The table we put together listed the net spin moment per atom and band gap of 16 crystals of three elements, all calculated with HSE06 in VASP.

```
crystal	net moment per atom (μB)	band gap (eV)
Lu2NiO4 (I4/mmm)	0.000	2.853
ZrCoO3 (R-3)	0.600	4.201
Mn3BeSe4 (P-43m)	1.875	2.189
MnBeSe2 (P-4m2)	1.250	1.987
MgVS2 (C2/m)	0.000	2.642
MnBe3Se4 (P-43m)	0.625	2.741
BaReF6 (R-3m)	0.375	4.044
Ca2NiN2 (I4/mmm)	0.000	2.467
Mn2As2O7 (C2/m)	0.909	2.873
CoSnO3 (R-3)	0.600	2.758
Mn2AlCo (F-43m)	2.023	0.000
CuWO4 (P2/c)	0.167	3.091
NiMoO4 (Cmcm)	0.333	4.267
Mg4VO5 (I4/m)	0.300	2.703
Y2NiO4 (I4/mmm)	0.000	2.751
SrCrO2 (P4/mmm)	0.000	2.026
```

Put side by side, band gap and net spin moment per atom showed no clear relation for these crystals. Averaged over the 5 crystals that contain manganese, the net spin moment per atom came to 1.336 μB, and over the rest to 0.216 μB.